Calculated distance to the site's neighbours and change in volume per atom of point defects in crystals that contain sulfur

We used VASP with PBEsol to calculate the distance to the site's neighbours and change in volume per atom of 12 point defects in crystals that contain sulfur. The table shows the values.

\begin{tabular}{lrrrr}
\hline
crystal & crystal structure & defect & mean distance to neighbours (Å) & change in volume (\%) \\
\hline
K2Sb4S7 & C2/c & Si-doped, cell of 26 atoms & 2.14 & -1.582 \\
Mg2Zn2SeS3 & P3m1 & 16.7\% Sb, +1.6\% biaxial strain in the (0001) plane & 2.70 & 4.051 \\
TiS2 & I4\_1/amd & Bi-doped, cell of 24 atoms & 2.70 & 6.629 \\
MgIn2S4 & I4\_1/amd & As-doped, cell of 28 atoms & 2.67 & 1.076 \\
Mg2HgSeS2 & P3m1 & Br-doped, cell of 24 atoms & 2.84 & 2.043 \\
Zr2CS & P6\_3/mmc & 12.5\% Cl & 2.71 & 0.313 \\
Ti6SeS5 & P-6m2 & 20\% Te & 2.75 & 6.487 \\
ZnS & P3m1 & As-doped, cell of 48 atoms & 2.38 & 0.586 \\
Zn2HgS3 & P3m1 & Se-doped, cell of 36 atoms & 2.55 & 0.768 \\
MgCd3Se2S2 & P3m1 & Cu-doped, cell of 32 atoms & 2.39 & -1.555 \\
Sc2FeSO3 & P-6m2 & P-doped, cell of 28 atoms & 2.64 & 1.042 \\
Cd3HgTe3S & P3m1 & 16.7\% P & 2.56 & -4.267 \\
\hline
\end{tabular}

Crystals with a larger change in volume per atom mostly have a larger distance to the site's neighbours as well. Compare Bi-doped TiS2 and Br-doped Mg2HgSeS2. The change in volume per atom is 6.629 % for Bi-doped TiS2 and 2.043 % for Br-doped Mg2HgSeS2. The distance to the site's neighbours of Bi-doped TiS2, 2.70 Å, is nevertheless smaller than that of Br-doped Mg2HgSeS2, 2.84 Å. The change in volume per atom is largest for Bi-doped TiS2 and smallest for Cd3HgTe3S with 16.7% P.